## Crystals of three elements: elastic constant C13, minimum optical phonon frequency, elastic constant C11 and elastic constant C44

Listed are 20 crystals of three elements. For each, elastic constant C13, minimum optical phonon frequency, elastic constant C11 and elastic constant C44 were calculated with PET-OMAD-S, using UPET.

```
crystal            C13 (GPa)  min. optical phonon at Γ (cm⁻¹)  C11 (GPa)  C44 (GPa)
TiMoN (I-4m2)            166                              184     428.89       89.3
TiAl2Ru3 (P-3m1)         137                              162     331.73       87.9
B3P2N (P3m1)              63                              134     358.58      147.3
PdMoGe (P-62m)           171                              116     297.55       96.9
SrClF (P4/nmm)            42                              104      91.61       26.5
HfTaSi (P4/nmm)           91                              100     184.56       83.4
Ni2BrN (P-4m2)            69                               97      44.58       16.8
Ti4SeS7 (R3m)             26                               96      85.71       28.2
Mg2Cd3Ag3 (P-6m2)         47                               82     112.79       38.4
LiInS2 (I-42d)            34                               82      48.12       23.5
LiGaC (P6_3/mmc)          -2                               75     278.52       22.1
RbKH2 (P4/mmm)             6                               61      26.75        8.4
KNaTe (P4/nmm)            13                               57      29.38        9.6
KPbSb (P4/nmm)            15                               52      23.20        4.6
AlW2N (P6_3/mmc)         168                               38     372.88       94.9
In3Au2Bi (R3m)            58                               30      79.75       12.6
GeSn4C (P3m1)             43                               27      69.70       16.9
Ge2Pb5C3 (R3m)            41                               22      80.45       12.8
Ge3Pb5C2 (I-4m2)          44                               17      80.33       21.0
ZnSn2S3 (P-3m1)           54                              -39      87.10       32.4
```

In most cases, the higher the elastic constant C11, the higher the elastic constant C44. The tendency does not hold for LiGaC compared with ZnSn2S3. Although LiGaC has the higher elastic constant C11 (278.52 GPa, against 87.10 GPa for ZnSn2S3), its elastic constant C44 of 22.1 GPa is lower than the 32.4 GPa of ZnSn2S3. A further exception is Ge2Pb5C3, which has the higher elastic constant C11 (80.45 GPa against 48.12 GPa for LiInS2), yet its elastic constant C44 is lower than that of LiInS2 (12.8 GPa against 23.5 GPa). Among the crystals listed, elastic constant C11 is highest for TiMoN and lowest for KPbSb, with 428.89 GPa and 23.20 GPa respectively. Crystals that contain nitrogen (4 entries) have a mean elastic constant C11 of 301.23 GPa, the others one of 119.20 GPa. A negative entry in a phonon frequency column stands for an imaginary frequency and marks the corresponding structure as unstable in this form.